Crystals of two elements and their calculated density of states near the Fermi level, Fermi velocity and degree of spin polarisation near the Fermi level

GPAW calculations at the PW91 level were carried out for 6 crystals of two elements, and the resulting density of states near the Fermi level, Fermi velocity and degree of spin polarisation near the Fermi level are tabulated below. The geometries used here had been relaxed with PBE. Unlike the other values, the mean atomic mass follows from the chemical formula.

| crystal | structure | DOS within 0.2 eV of the Fermi level (states/eV per atom) | mean atomic mass (u) | mean Fermi velocity (×10⁵ m/s) | degree of spin polarisation (%) |
|---|---|---|---|---|---|
| FePd | P4/mmm | 0.69 | 81 | 4.659 | 61.47 |
| FeS | zinc blende | 0.78 | 44 | 4.235 | 25.09 |
| FePt | P4/mmm | 0.67 | 125 | 5.058 | 40.65 |
| FePt2 | I4/mmm | 0.71 | 149 | 5.195 | 31.23 |
| MnMo | R-3m | 1.24 | 75 | 3.892 | 4.23 |
| FeNi | P4/mmm | 0.64 | 57 | 4.646 | 41.39 |

- The degree of spin polarisation near the Fermi level is mostly lower where the density of states near the Fermi level is higher.
- Against this trend, the degree of spin polarisation near the Fermi level of FePd (61.47 %) is higher than that of FePt (40.65 %), even though the density of states near the Fermi level of FePd (0.69 states/eV per atom) is higher than that of FePt (0.67 states/eV per atom).
- Among the crystals listed, FePd has the highest degree of spin polarisation near the Fermi level, at 61.47 %, and MnMo the lowest, at 4.23 %.